## Calculated minimum optical phonon frequency and c-axis lattice thermal conductivity at 300 K of crystals of space group P3m1

The table lists the minimum optical phonon frequency and c-axis lattice thermal conductivity at 300 K of 13 crystals of space group P3m1, all calculated with PET-OMat-S in UPET.

| crystal | min. optical phonon at Γ (cm⁻¹) | c-axis lattice thermal conductivity at 300 K (W/(m K)) |
|---|---|---|
| Mg2ZnCdTe4 | 25.1 | 3.48 |
| Mg2ZnCdSe4 | 31.6 | 4.07 |
| AlIn5Sb3As3 | 23.1 | 4.22 |
| ZnCd3Se4 | 30.6 | 4.55 |
| Mg2ZnCdS4 | 41.0 | 5.17 |
| Zn2BeSeS2 | 54.7 | 6.15 |
| Ga6SbP5 | 37.9 | 7.43 |
| MgZnTe2 | 37.1 | 7.56 |
| Mg2ZnCdO4 | 59.8 | 8.17 |
| Ga2SbAs | 45.0 | 9.14 |
| Al6SbP5 | 44.6 | 9.50 |
| Al3SbP2 | 58.0 | 13.46 |
| InAlN2 | 148.2 | 65.15 |

The calculated c-axis lattice thermal conductivity at 300 K was highest for InAlN2 (65.15 W/(m K)) and lowest for Mg2ZnCdTe4 (3.48 W/(m K)). Crystals with a higher minimum optical phonon frequency mostly had a higher c-axis lattice thermal conductivity at 300 K as well. Mg2ZnCdS4 and MgZnTe2 went against this. With a minimum optical phonon frequency of 41.0 cm⁻¹, Mg2ZnCdS4 exceeded MgZnTe2, at 37.1 cm⁻¹, yet the c-axis lattice thermal conductivity at 300 K of Mg2ZnCdS4 was 5.17 W/(m K) and thus lower than the 7.56 W/(m K) of MgZnTe2. Another exception concerned Zn2BeSeS2 and Al6SbP5. Although Zn2BeSeS2 had the higher minimum optical phonon frequency, at 54.7 cm⁻¹ against 44.6 cm⁻¹, its c-axis lattice thermal conductivity at 300 K was lower, at 6.15 W/(m K) against 9.50 W/(m K) for Al6SbP5. Of the crystals in the table, 4 contain aluminium. Their c-axis lattice thermal conductivity at 300 K averaged 23.08 W/(m K), whereas the others averaged 6.19 W/(m K).